**Table of mean nearest-neighbour distance and surface energy for films that contain phosphorus**

The following table covers 7 films that contain phosphorus and gives their mean nearest-neighbour distance and surface energy as calculated with PET-OMat-S in UPET 0.3.1.

```
crystal         crystal structure   film  mean nearest-neighbour distance (Å)  surface energy (J/m²)
TaNbAsP(100)                 Imm2  8.4 Å                                 2.50                   2.35
TaNbP4(010)                    Cm  8.1 Å                                 2.43                   1.69
Ga2AsP(11-20)                 R3m  6.0 Å                                 2.39                   0.66
WP2(010)                     C2/m  4.7 Å                                 2.39                   1.72
GaInBP3(11-20)               P3m1  5.6 Å                                 2.18                   0.41
CdPbAsP(010)                   Cc  8.6 Å                                 2.62                   0.41
In2AsP(11-20)                 R3m  8.6 Å                                 2.59                   0.49
```

We see no clear trend linking the surface energy to the mean nearest-neighbour distance in these data.